For 7 crystals that contain aluminium, the Young's modulus and Debye temperature were calculated with TPSS, using VASP 6.6.1, and the results are collected in the following table. No calculation is needed for the mean atomic mass, which is determined by the formula of each crystal.

| crystal | Young's modulus (GPa) | mean atomic mass (u) | elastic Debye temperature (K) |
|---|---|---|---|
| AlSb (zinc blende) | 74 | 74 | 285 |
| AlGaSbP (Pmm2) | 93 | 62 | 338 |
| Al4SbAs3 (P-43m) | 94 | 57 | 356 |
| AlAs (zinc blende) | 103 | 51 | 388 |
| AlP (zinc blende) | 122 | 29 | 549 |
| AlN (zinc blende) | 303 | 20 | 924 |
| AlN (NiAs type) | 438 | 20 | 1087 |

The order of the crystals by Young's modulus is identical to their order by Debye temperature. At one end of the range lies AlN (NiAs type), whose Young's modulus of 438 GPa is the highest in the table. At the other end lies AlSb, with 74 GPa.